Young's modulus, density and formation energy across crystals of space group Pmm2

The table lists Young's modulus, density and formation energy for 10 crystals of space group Pmm2, calculated with PET-OMat-S in UPET 0.3.1. The mean atomic mass column follows directly from each formula and was not calculated.

| crystal | Young's modulus (GPa) | mean atomic mass (u) | density (g/cm³) | formation energy (eV/atom) |
|---|---|---|---|---|
| MnFe2Ni5Pt4 | 241.3 | 103.37 | 13.5 | -0.2012 |
| In3Cu3AgSn | 55.6 | 95.21 | 8.2 | 0.0318 |
| Zn3HgSe2S2 | 65.8 | 77.35 | 5.5 | -0.5947 |
| Si3Sn4C | 81.0 | 71.39 | 4.8 | 0.4222 |
| Co6PdRu | 243.2 | 70.14 | 9.7 | 0.1166 |
| MnCo2Ni4Pd | 206.5 | 64.25 | 9.2 | 0.0002 |
| MnCrNi2As2 | 72.5 | 62.36 | 7.8 | -0.1413 |
| MnFeCo3Ni3 | 207.1 | 57.96 | 8.7 | -0.0350 |
| TaNbV2N4 | 547.4 | 53.97 | 9.1 | -1.1732 |
| Al6Co2Ni3Cu | 192.6 | 43.28 | 6.0 | -0.5659 |

In most cases, the density increases as the Young's modulus does. An exception: the Young's modulus of Si3Sn4C is higher than that of In3Cu3AgSn (81.0 GPa against 55.6 GPa), whereas its density is lower (4.8 g/cm³ against 8.2 g/cm³).